Elastic constant C44 and transverse speed of sound of crystals that contain oxygen

The table lists elastic constant C44 and transverse speed of sound for 13 crystals that contain oxygen. All values were calculated with PET-OMAD-S in UPET 0.3.1.

```
crystal     structure  C44 (GPa)  transverse speed of sound (km/s)
W2MoO9          P-3m1        203                             4.440
CO2             I-42d        172                             6.307
Ti3Mo3C2O4      P-3m1        114                             3.737
Li2NbVO6          R-3        103                             4.755
Rb2TaNbO6       Fm-3m         99                             4.124
K3W4O12         Im-3m         91                             4.160
WO3         ReO3 type         67                             4.231
VPO4           I4_1/a         66                             3.881
LiGaO2           R-3m         45                             3.842
MgZn2O3          P3m1         35                             2.957
SrAgO2         P4/mmm         24                             2.691
RbBrO3            R3m         13                             1.755
NaIO4          I4_1/a         10                             1.699
```

A higher transverse speed of sound mostly goes with a higher elastic constant C44 here. Against this trend, the elastic constant C44 of WO3 (67 GPa) is lower than that of Ti3Mo3C2O4 (114 GPa), even though the transverse speed of sound of WO3 (4.231 km/s) is higher than that of Ti3Mo3C2O4 (3.737 km/s).

The elastic constant C44 ranges from 10 GPa for NaIO4 to 203 GPa for W2MoO9. The 3 crystals that contain tungsten have a mean elastic constant C44 of 120 GPa, the others a mean of 68 GPa.